We calculated the density, lattice parameter a and formation energy of 12 crystals of space group P4/mmm that contain oxygen with rVV10. The calculations were run in the unnamed code. The results are in the table. The mean atomic mass follows from the formula alone. It is not a result of the calculations.

| crystal | density (g/cm³) | mean atomic mass (u) | a (Å) | formation energy (eV/atom) |
|---|---|---|---|---|
| MgPb3O4 | 8.5 | 88.74 | 3.547 | -1.44 |
| ZnPb3O4 | 8.9 | 93.87 | 3.591 | -1.14 |
| CoHgPb2O4 | 9.0 | 92.24 | 3.771 | -0.91 |
| Ca2TiRuO6 | 4.5 | 32.51 | 3.889 | -2.61 |
| Sr2TiRuO6 | 5.6 | 42.02 | 3.942 | -2.70 |
| TiRuPb2O6 | 8.6 | 65.93 | 3.976 | -1.82 |
| Ba2TiRuO6 | 6.6 | 51.96 | 4.025 | -2.68 |
| Sr2TiSnO6 | 5.5 | 43.78 | 4.039 | -2.86 |
| Sr2HfRuO6 | 6.8 | 55.08 | 4.077 | -2.75 |
| Sr2HfNbO6 | 6.4 | 54.26 | 4.115 | -3.26 |
| Ba2TiSnO6 | 6.4 | 53.72 | 4.118 | -2.86 |
| Sr2HfSnO6 | 6.7 | 56.84 | 4.147 | -2.95 |

Sr2HfSnO6 has the largest lattice parameter a in the table, at 4.147 Å. MgPb3O4 has the smallest lattice parameter a, at 3.547 Å. The lattice parameter a and the formation energy tend to move in opposite directions. A crystal with a larger lattice parameter a usually has a lower formation energy. Compare CoHgPb2O4 with MgPb3O4. The lattice parameter a is larger for CoHgPb2O4 (3.771 Å) than for MgPb3O4 (3.547 Å). But the formation energy of CoHgPb2O4 (-0.91 eV/atom) is higher than that of MgPb3O4 (-1.44 eV/atom). Of the crystals in the table, 4 contain lead. On average, their lattice parameter a is 3.721 Å. For the remaining ones it is 4.044 Å.